## Effective electron mass, effective hole mass and band gap of single layers

Table lists 8 single layers with effective electron mass, effective hole mass and band gap, calculated with PW91 in SIESTA.

```
crystal  electron mass (mₑ)  hole mass (mₑ)  band gap (eV)
PbCl2                   0.5             1.9            3.1
PbI2                    0.3             1.3            2.6
YTeI                    0.7             0.6            2.1
BiTeI                   0.2             0.8            1.6
ScTeI                   0.8             0.4            1.4
SnSe2                   0.3             0.4            0.8
HfSe2                   0.3             0.2            0.7
ZrSe2                   0.4             0.2            0.5
```

Of all entries, PbCl2 has the largest band gap and ZrSe2 the smallest (3.1 eV and 0.5 eV). Crystals with a larger effective hole mass mostly have a larger band gap as well. Counterexample: effective hole mass of BiTeI is larger than that of YTeI (0.8 mₑ, 0.6 mₑ), yet the band gap of BiTeI is smaller (1.6 eV, 2.1 eV).